**Crystals of space group P2_1 that contain nitrogen compared by minimum direct gap and maximum zone-centre phonon frequency without LO shift**

Here we compare 8 crystals of space group P2_1 that contain nitrogen by their minimum direct gap and maximum zone-centre phonon frequency without LO shift. All values come from calculations with PBEsol in VASP.

\begin{tabular}{lrr}
\hline
crystal & minimum direct gap (eV) & max. phonon at Γ, no LO shift (cm⁻¹) \\
\hline
Mg2SiGeN4 & 3.6 & 898.3 \\
AlInBN3 & 2.5 & 890.2 \\
TiNbNO3 & 2.2 & 795.4 \\
AlInAsN3 & 1.4 & 789.0 \\
HfNbNO3 & 2.6 & 776.8 \\
ZrNbNO3 & 2.6 & 769.3 \\
YAlInN3 & 2.2 & 698.3 \\
ScAlInN3 & 2.7 & 681.3 \\
\hline
\end{tabular}

In this table, the minimum direct gap and the maximum zone-centre phonon frequency without LO shift show no clear relation. The minimum direct gap ranges from 1.4 eV for AlInAsN3 to 3.6 eV for Mg2SiGeN4. Splitting the table, we find a mean minimum direct gap of 2.2 eV for the 4 crystals that contain indium and of 2.8 eV for all others.